**Table of change in volume per atom, distance to the site's neighbours and maximum gap near the Fermi level for point defects in crystals that contain selenium**

Calculated with PBE in GPAW, the change in volume per atom, distance to the site's neighbours and maximum gap near the Fermi level of 11 point defects in crystals that contain selenium are set out below.

| crystal | crystal structure | defect | change in volume (%) | mean distance to neighbours (Å) | max. gap near the Fermi level (eV) |
|---|---|---|---|---|---|
| RbLuSe2 | R-3m | Ba-doped, cell of 28 atoms | −1.609 | 3.342 | 1.8 |
| Ga2HgSe4 | I-4 | 25% Ti | 1.963 | 2.466 | 1.0 |
| KPt2Se3 | R-3m | Ir-doped, cell of 24 atoms | −0.474 | 2.527 | 0.9 |
| ZnGa2Se4 | I-4 | 10% Ge, +3% biaxial strain in the (001) plane | 0.522 | 2.559 | 0.9 |
| Zn3CdSe4 | Pmm2 | Br-doped, +1.2% biaxial strain in the (100) plane, cell of 32 atoms | 1.494 | 2.791 | 0.8 |
| Zn2CdSe3 | P3m1 | Te-doped, cell of 24 atoms | 1.900 | 2.637 | 0.7 |
| Zn4Cd4Te7Se | Pm | 12.5% Al | 1.315 | 2.714 | 0.6 |
| GeSnTeSe | R3m | 14.3% Br | 1.197 | 3.161 | 0.4 |
| Cd4TeSe2S | Pmm2 | 25% P | −1.838 | 2.524 | 0.4 |
| Zn4Te2SeS | P3m1 | Cd-doped, cell of 32 atoms | 1.469 | 2.686 | 0.3 |
| Sn2SeS3 | Ima2 | As-doped, cell of 24 atoms | −0.534 | 2.758 | 0.3 |

The mean maximum gap near the Fermi level is 0.3 eV for the 3 crystals that contain sulfur and 0.9 eV for the remainder. In this table the maximum gap near the Fermi level and the distance to the site's neighbours show no clear relation.